Calculated density of states near the Fermi level, formation energy and volume per atom for crystals that contain aluminium

This file covers 8 crystals that contain aluminium. Their density of states near the Fermi level, formation energy and volume per atom are results of calculations with LDA in SIESTA, not measured values.

```
crystal	DOS within 0.2 eV of the Fermi level (states/eV per atom)	formation energy (eV/atom)	volume per atom (Å³)
Al4NiIrRu2 (R-3m)	0.17	-0.812	12.6
Al3NiPtRu (P4mm)	0.29	-0.846	12.8
Al5CuRu4 (P-6m2)	0.49	-0.388	13.4
Al5Mo3 (P4/mmm)	0.68	-0.119	14.7
Ti2Al (P6_3/mmc)	1.10	-0.320	15.7
ScAlAg2 (Heusler)	0.39	-0.418	16.7
AlInAs2 (P4/mmm)	0.50	-0.134	20.5
AlSbAs2 (P-4m2)	0.34	0.055	27.3
```

As a tendency, the volume per atom is larger for crystals whose formation energy is higher. Al5Mo3 and ScAlAg2 run against the tendency: with a formation energy of −0.119 eV/atom against −0.418 eV/atom, Al5Mo3 has the higher formation energy, whereas its volume per atom, 14.7 Å³ against 16.7 Å³, is smaller. The mean volume per atom is 12.9 Å³ for the 3 crystals that contain ruthenium and 19.0 Å³ for the rest of the table.